This table gives the maximum atomic spin moments for 11 crystals of space group P-3m1. The values come from calculations with PBEsol, done in GPAW. The structures used here come from an earlier relaxation with PBE. The mean atomic mass depends only on the formula, not on the calculations.

| crystal | mean atomic mass (u) | max. spin moment of an atom (μB) |
|---|---|---|
| CaMn2As2 | 60.0 | 3.491 |
| CrAuTe2 | 126.0 | 3.005 |
| FePt5 | 171.9 | 2.924 |
| VMnAs2 | 63.9 | 2.697 |
| Fe5Ni | 56.3 | 2.530 |
| FeCo5 | 58.4 | 2.380 |
| AlCoCu2 | 53.3 | 1.702 |
| VWSb2 | 119.6 | 1.450 |
| Li2CoNiO4 | 24.4 | 0.786 |
| Na2CoNiO4 | 28.5 | 0.776 |
| K2CoNiO4 | 32.5 | 0.770 |

In most cases, a higher mean atomic mass goes with a larger maximum atomic spin moment. VWSb2 does not fit the pattern when set beside Fe5Ni. Its mean atomic mass is higher (119.6 u against 56.3 u). Its maximum atomic spin moment is smaller (1.450 μB against 2.530 μB). Along Li2CoNiO4 0.786 μB, Na2CoNiO4 0.776 μB, K2CoNiO4 0.770 μB, one element is replaced by the next one down its group. Each step lowers the maximum atomic spin moment. Of all crystals in the table, CaMn2As2 has the largest maximum atomic spin moment, at 3.491 μB. The smallest maximum atomic spin moment belongs to K2CoNiO4, at 0.770 μB.